Computed surface energy and mean nearest-neighbour distance for a set of films that contain tellurium

For 14 films that contain tellurium, the surface energy and mean nearest-neighbour distance were calculated with PET-OMAD-S using UPET, and the results are collected in the following table.

| crystal | crystal structure | film | surface energy (J/m²) | mean nearest-neighbour distance (Å) |
|---|---|---|---|---|
| LaTe(001) | rock salt | 16.0 Å | 0.335 | 3.1404 |
| CaMgTe2(11-20) | P3m1 | 4.7 Å | 0.153 | 2.9457 |
| GeBiTe2(11-20) | R-3m | 8.3 Å | 0.377 | 2.8338 |
| MgTe(10-10) | P6_422 | 14.2 Å | 0.370 | 2.7544 |
| Mg2CdHgTe4(11-20) | P3m1 | 9.2 Å | 0.243 | 2.7498 |
| SnPbTeS(11-20) | R3m | 6.6 Å | 0.489 | 2.7278 |
| Sc2GeTe3Se(010) | Imm2 | 14.5 Å | 0.325 | 2.7154 |
| Pt3Te4(10-11) | R-3m | 6.9 Å | 0.730 | 2.6184 |
| MgCd3Te2S2(11-20) | R3m | 10.8 Å | 0.264 | 2.5734 |
| YTeF(11-20) | R-3m | 8.2 Å | 0.446 | 2.5549 |
| Mg2Zn2Te3S(010) | Cm | 10.6 Å | 0.287 | 2.4891 |
| ZnCdTeSe(11-20) | R3m | 4.3 Å | 0.272 | 2.4771 |
| Zn2TeS(11-20) | P3m1 | 6.1 Å | 0.266 | 2.3508 |
| WTeO6(10-10) | R-3 | 5.9 Å | 0.730 | 1.8224 |

Averaged over the 5 crystals that contain magnesium, the surface energy is 0.263 J/m², compared with 0.441 J/m² for the others. Comparing the surface energy with the mean nearest-neighbour distance across the table reveals no clear trend.